# Densities of crystals of three elements

For 7 crystals of three elements, the table reports the densities, computed at the PBE level in the unnamed plane-wave code. Mean atomic masses are included for reference. They follow from the formula of each crystal.

```
crystal	structure	mean atomic mass (u)	density (g/cm³)
SnPb3Se4	Cmmm	132	7.4
Al4W5Mo7	P1	106	11.2
ZrNb3N	P-6m2	77	6.6
CuAuS3	cubic perovskite	71	6.3
ScBBr6	P4/mnc	67	3.1
GaAlAs2	P1	62	4.3
CaPtCl6	R-3	56	3.6
```

Of the crystals listed, Al4W5Mo7 has the highest density (11.2 g/cm³) and ScBBr6 the lowest (3.1 g/cm³). Across the table, the mean atomic mass mostly rises with the density, though not in every case. The tendency does not hold for Al4W5Mo7 and SnPb3Se4. Although the density of Al4W5Mo7 is higher (11.2 g/cm³ compared with 7.4 g/cm³), its mean atomic mass, 106 u, is lower than that of SnPb3Se4, 132 u. Density is the mean atomic mass divided by the volume per atom. For SnPb3Se4 the volume per atom is 29.5 Å³ and for Al4W5Mo7 it is 15.7 Å³, and this larger volume makes SnPb3Se4 less dense than Al4W5Mo7 despite its heavier atoms.